PBEsol calculations in Quantum ESPRESSO give the mean nearest-neighbour distance and density of states near the Fermi level of the 14 crystals of space group R3m listed here. The mean atomic mass follows directly from each formula.

| crystal | mean nearest-neighbour distance (Å) | DOS within 0.2 eV of the Fermi level (states/eV per atom) | mean atomic mass (u) |
|---|---|---|---|
| Si7C | 2.179 | 0.1 | 26.08 |
| GaAuTeSe | 2.499 | 0.2 | 118.32 |
| Si3C | 2.014 | 0.2 | 24.07 |
| Cu3Ag3Sn2 | 2.694 | 0.2 | 93.96 |
| GePb5C2 | 2.480 | 0.3 | 141.58 |
| Ta2AlC | 2.331 | 0.3 | 100.22 |
| Zr2HfTi2N5 | 2.191 | 0.4 | 52.67 |
| Ti4NbC2N3 | 2.124 | 0.4 | 35.04 |
| Ag3Au3Sb2 | 2.884 | 0.4 | 144.75 |
| Ta2NbVC3 | 2.140 | 0.4 | 77.40 |
| Ta3Nb2C5 | 2.098 | 0.4 | 78.87 |
| Nb3VWC5 | 2.168 | 0.5 | 57.36 |
| HfSi4Ge4C | 2.258 | 0.5 | 59.34 |
| TiNbGeC | 2.283 | 0.6 | 56.35 |

At 2.884 Å, the mean nearest-neighbour distance of Ag3Au3Sb2 is the largest in the table. At 2.014 Å, that of Si3C is the smallest. The mean atomic mass mostly rises with the mean nearest-neighbour distance: a larger mean nearest-neighbour distance tends to mean a higher mean atomic mass. One exception is Zr2HfTi2N5. Its mean nearest-neighbour distance is larger than that of Ta3Nb2C5, 2.191 Å against 2.098 Å, but its mean atomic mass is lower, 52.67 u against 78.87 u.